Computed maximum shift of a host atom and outward shift of the neighbours for a set of point defects in crystals that contain germanium

We calculated the maximum shift of a host atom and outward shift of the neighbours of 16 point defects in crystals that contain germanium with GFN1-xTB as implemented in tblite, and the values are collected in the table.

| crystal | crystal structure | defect | max. shift of a host atom (Å) | mean outward shift of neighbours (Å) |
|---|---|---|---|---|
| Si3Ge5Sn2 | R3m | Sn vacancy (site 1 of 2), cell of 29 atoms | 2.69 | -0.8 |
| Si3Ge3Sn2 | Cm | Ge vacancy (next to 2 Ge and 2 Si), cell of 31 atoms | 2.32 | -0.6 |
| Ge3Sn | P-4m2 | Ge vacancy (next to 2 Ge and 2 Sn), cell of 31 atoms | 0.56 | -0.3 |
| Si2GeSn | Pmm2 | Si vacancy (next to 2 Ge and 2 Si), +1.5% biaxial strain in the (001) plane, cell of 31 atoms | 0.48 | -0.4 |
| GeSn | P3m1 | Sn vacancy (site 2 of 4), cell of 31 atoms | 0.36 | -0.4 |
| SiGe | Imm2 | Si vacancy, −1% biaxial strain in the (001) plane, cell of 31 atoms | 0.30 | -0.1 |
| GeSiC2 | P3m1 | C-on-Si antisite (site 2 of 2), cell of 32 atoms | 0.28 | -0.2 |
| Ge5Sn | Cm | Sn-on-Ge antisite (site 10 of 10), cell of 36 atoms | 0.19 | 0.1 |
| SiGe2Sn | R3m | Sn-on-Si antisite (site 2 of 2), cell of 32 atoms | 0.17 | 0.2 |
| Si3Ge4Sn | P-4m2 | Si vacancy (site 2 of 2), cell of 31 atoms | 0.13 | -0.1 |
| Ge | P6_3/mmc | Ge vacancy (site 1 of 2), cell of 31 atoms | 0.11 | -0.1 |
| Si6Ge5Sn | P3m1 | Ge-on-Si antisite (site 2 of 6), cell of 36 atoms | 0.06 | 0.0 |
| Si3Ge5 | Cm | Si-on-Ge antisite (site 4 of 10), cell of 32 atoms | 0.05 | 0.0 |
| Si3Ge7 | R3m | Ge-on-Si antisite (site 3 of 3), cell of 40 atoms | 0.05 | 0.0 |
| Si3Ge2 | R3m | Si-on-Ge antisite (next to 4 Ge), cell of 40 atoms | 0.04 | 0.0 |
| SiGe3Sn2 | P3m1 | Ge-on-Si antisite, cell of 24 atoms | 0.04 | 0.0 |

A tendency was seen for the maximum shift of a host atom to be smaller in crystals with a larger outward shift of the neighbours. Compared with the Si-on-Ge antisite in Si3Ge5, the Sn-on-Si antisite in SiGe2Sn had a larger outward shift of the neighbours (0.2 Å against 0.0 Å) but a larger maximum shift of a host atom (0.17 Å against 0.05 Å), contrary to the trend.